### Comparison of cadmium-doped crystals that contain oxygen by distance to the site's neighbours and substitution energy

The 17 cadmium-doped crystals that contain oxygen in the table were treated with PET-OMat-S in UPET, and their distance to the site's neighbours and substitution energy are given as calculated.

| crystal | crystal structure | defect | mean distance to neighbours (Å) | substitution energy (eV) |
|---|---|---|---|---|
| HfSiO4 | I4_1/amd | Cd-doped, cell of 36 atoms | 2.337 | 11.849 |
| LaYO3 | P3m1 | Cd-doped, cell of 30 atoms | 2.291 | 7.401 |
| ScSbO4 | I-4 | Cd-doped, cell of 48 atoms | 2.183 | 7.379 |
| Sc3GaO6 | R-3 | Cd-doped, cell of 40 atoms | 2.284 | 7.281 |
| Sc2O3 | C2/m | Cd-doped, cell of 45 atoms | 2.306 | 7.074 |
| Sc2Si2O7 | Fd-3m | Cd-doped, cell of 44 atoms | 2.165 | 7.005 |
| Al2O3 | R-3 | Cd-doped, cell of 40 atoms | 2.199 | 6.933 |
| AlAuO2 | P6_3/mmc | Cd-doped, cell of 32 atoms | 2.184 | 6.304 |
| Al2GaInO6 | Cm | Cd-doped, cell of 30 atoms | 2.312 | 5.876 |
| SnO2 | Pbcn | Cd-doped, cell of 24 atoms | 2.235 | 5.194 |
| Li2AlGaO4 | C2/m | Cd-doped, cell of 32 atoms | 2.215 | 4.450 |
| CaGa2O4 | spinel | Cd-doped, cell of 28 atoms | 2.171 | 3.536 |
| Na2TaO3 | C2/m | Cd-doped, cell of 36 atoms | 2.603 | 3.505 |
| ScGa2InO6 | R3 | Cd-doped, cell of 40 atoms | 2.275 | 3.371 |
| NaLiTa2O6 | R3 | Cd-doped, cell of 40 atoms | 2.403 | 2.853 |
| ZnSiO3 | R32 | Cd-doped, cell of 40 atoms | 2.134 | 1.507 |
| KZn2BBr2O3 | R32 | Cd-doped, cell of 63 atoms | 2.195 | 0.761 |

Across the table, the substitution energy varies without evident dependence on the distance to the site's neighbours. The distance to the site's neighbours is 2.199 Å for Cd-doped Al2O3 and 2.195 Å for Cd-doped KZn2BBr2O3, nearly equal, whereas the substitution energy is clearly different at 6.933 eV and 0.761 eV respectively. All defects are taken as neutral, with energies for atoms exchanged with the pure elements.